Shear modulus, volume per atom and formation energy of crystals of space group Imm2

For 12 crystals of space group Imm2, the shear modulus, volume per atom and formation energy were calculated with PET-OMat-S using UPET 0.3.1, and the results are collected below. Keep in mind that the mean atomic mass comes straight from the formula, not from the calculations.

| crystal | shear modulus (GPa) | volume per atom (Å³) | formation energy (eV/atom) | mean atomic mass (u) |
|---|---|---|---|---|
| Mg3TeSeS | 15.6 | 27.860 | -1.15 | 51.9 |
| TaNb2P3 | 110.0 | 16.080 | -0.96 | 76.6 |
| ZnCd3SeS3 | 20.2 | 25.429 | -0.66 | 72.2 |
| Al2GaAs3 | 39.8 | 23.633 | -0.43 | 58.1 |
| BeHg2S3 | 24.0 | 21.950 | -0.38 | 84.4 |
| Eu2MnCrBi4 | 22.7 | 28.976 | -0.25 | 155.8 |
| GaIn4As2P3 | 30.8 | 26.500 | -0.24 | 77.2 |
| In5As2P3 | 29.1 | 27.679 | -0.23 | 81.7 |
| BeHg2Te3 | 17.8 | 31.424 | -0.20 | 132.2 |
| Mg6SiGeSn | 32.6 | 23.179 | -0.19 | 40.6 |
| Au2GeTe3 | 12.1 | 31.357 | -0.07 | 141.6 |
| Si5C | 74.0 | 16.493 | 0.12 | 25.4 |

As a rule, the shear modulus goes down as the volume per atom goes up, though not in every case. Al2GaAs3 and BeHg2S3 go against this: Al2GaAs3 has a volume per atom of 23.633 Å³ and BeHg2S3 one of 21.950 Å³, but the shear modulus is 39.8 GPa for Al2GaAs3 and 24.0 GPa for BeHg2S3, so that of Al2GaAs3 is higher. Looking at the shear modulus, Au2GeTe3 is at the low end of the table with 12.1 GPa and TaNb2P3 at the high end with 110.0 GPa.